## Table of electron affinity and minimum direct gap for sheets that contain sulfur

For 13 sheets that contain sulfur I calculated the electron affinity and minimum direct gap with LDA, using SIESTA 5.4.2, and collected the results below. Structures: relaxed earlier with PBE+D3(BJ), then used as they were.

```
crystal	form	electron affinity (eV)	minimum direct gap (eV)
MgAu2SiS4	2 layers	3.82	1.80
Pd3P2S8	3 layers	4.80	1.59
MoSeS	4 layers	4.11	1.63
Ga3Se2S	2 layers	4.13	1.60
ZrHf4S10	2 layers	5.46	0.96
NbSeSBr2	2 layers	3.92	1.33
Zr2HfTiS8	single layer	5.69	1.02
Hf4TiS10	2 layers	5.86	0.50
Pt3Se4S2	2 layers	4.86	0.42
InS	2 layers	4.97	1.32
ZrS2	single layer	5.50	1.53
In4Se3S	single layer	4.56	1.73
SnS2	3 layers	5.46	1.58
```

As a rule, though with exceptions, the electron affinity is smaller where the minimum direct gap is larger. Compare ZrS2 and Pt3Se4S2: ZrS2 has a minimum direct gap of 1.53 eV and Pt3Se4S2 one of 0.42 eV, so ZrS2 has the larger minimum direct gap. Its electron affinity is larger, though: 5.50 eV for ZrS2, 4.86 eV for Pt3Se4S2. Averaged over the 3 crystals that contain hafnium, the minimum direct gap is 0.83 eV. For the rest it is 1.45 eV.